The lattice parameter c, volume per atom and density in the following table are calculated values. They were obtained with PBEsol in Quantum ESPRESSO for 6 crystals of space group P6_3/mcm that contain germanium.

\begin{tabular}{lrrr}
\hline
crystal & c (Å) & volume per atom (Å³) & density (g/cm³) \\
\hline
Ti2V3Ge3 & 5.0457 & 14.582 & 6.639 \\
Ti2Nb3Ge3 & 5.1299 & 15.886 & 7.739 \\
Hf3Ti2Ge3 & 5.2835 & 17.189 & 10.254 \\
Zr3Ti2Ge3 & 5.3338 & 17.634 & 6.913 \\
Y5Ge3 & 6.3324 & 24.283 & 5.662 \\
Ti5Ge3 & 5.1490 & 15.660 & 6.061 \\
\hline
\end{tabular}

Crystals with a larger volume per atom tend to have a larger lattice parameter c as well. Not every pair fits. Take Ti2Nb3Ge3 (volume per atom 15.886 Å³, lattice parameter c 5.1299 Å) and Ti5Ge3 (volume per atom 15.660 Å³, lattice parameter c 5.1490 Å): Ti2Nb3Ge3 has the larger volume per atom, yet its lattice parameter c is smaller. Of all crystals in the table, Y5Ge3 has the largest volume per atom (24.283 Å³), and Ti2V3Ge3 has the smallest volume per atom (14.582 Å³).